## Volume per atom, refractive index and band gap for a set of crystals that contain sodium

This table covers 12 crystals that contain sodium. For each, it gives the volume per atom, refractive index and band gap, calculated with PBEsol in VASP.

| crystal | volume per atom (Å³) | long-wavelength refractive index | band gap (eV) |
|---|---|---|---|
| Cs2NaLaBr6 (Fm-3m) | 37.748 | 1.8 | 4.2 |
| NaNbN2 (R-3m) | 11.767 | 3.3 | 1.0 |
| NaLi7Se4 (P-43m) | 18.674 | 2.1 | 2.9 |
| RbNa3Li4O4 (Pm) | 12.264 | 1.8 | 2.5 |
| NaLiMg2F6 (Amm2) | 10.470 | 1.4 | 6.9 |
| Na4SeS (Pmmn) | 24.248 | 1.9 | 2.1 |
| NaLiN2O6 (R-3) | 10.801 | 1.6 | 3.0 |
| CsNaCl2 (Cmcm) | 29.935 | 1.6 | 4.7 |
| Na2TeO4 (Cmcm) | 15.517 | 1.7 | 2.2 |
| Na3S2O (P3) | 19.050 | 1.9 | 1.1 |
| Na2S (antifluorite) | 22.948 | 1.9 | 2.4 |
| Ba2NaReO6 (Fm-3m) | 14.250 | 2.1 | 1.8 |

The band gap is largest for NaLiMg2F6, at 6.9 eV, and smallest for NaNbN2, at 1.0 eV. A trend links the two properties. When the band gap is larger, the refractive index is usually lower. NaLi7Se4 and Na2TeO4 go against this trend. The band gap of NaLi7Se4 is larger (2.9 eV against 2.2 eV). Yet its refractive index is higher: 2.1 against 1.7.